Mean nearest-neighbour distance and formation energy of crystals that contain oxygen

Calculations with PBE in GPAW gave mean nearest-neighbour distance and formation energy for 15 crystals that contain oxygen, as tabulated below. The mean atomic mass column is derived from the formula and was not calculated.

```
crystal                   mean atomic mass (u)  mean nearest-neighbour distance (Å)  formation energy (eV/atom)
Sr2TiSnO6 (Amm2)                          43.8                               2.0993                      -2.641
YAgO3 (P6_3cm)                            49.0                               2.1042                      -1.778
SiGeO4 (P321)                             27.5                               1.6862                      -2.105
KNaTa2O6 (P4/mmm)                         52.0                               2.1619                      -2.630
Zr2TiPb3O9 (Amm2)                         66.4                               2.0645                      -2.406
Y2Hf2O7 (Fd-3m)                           58.8                               2.1357                      -3.513
HfNbO4 (I4_1/amd)                         55.9                               2.1756                      -2.826
SrCaTi2O6 (P4/mmm)                        31.9                               2.1115                      -3.090
SiCO4 (P4/nbm)                            17.3                               1.5249                      -0.857
ScIn3O6 (R3)                              48.5                               2.1220                      -2.019
MgZnCdO3 (P3m1)                           41.7                               2.0182                      -1.635
KTaO3 (cubic perovskite)                  53.6                               2.1814                      -2.644
SiGeO4 (P2_1)                             27.5                               1.6849                      -2.103
CrInO3 (R3c)                              43.0                               2.0206                      -1.697
RbLaMgMoO6 (F-43m)                        44.1                               2.1223                      -2.420
```

Formation energy generally runs against mean nearest-neighbour distance: crystals whose mean nearest-neighbour distance is larger mostly have a lower formation energy. An exception: KNaTa2O6 has a mean nearest-neighbour distance of 2.1619 Å against 2.1115 Å for SrCaTi2O6, so the larger value, but a formation energy of -2.630 eV/atom against -3.090 eV/atom, which is higher. Of the crystals, 3 contain silicon. Their formation energy averages -1.688 eV/atom, against -2.442 eV/atom for the remainder.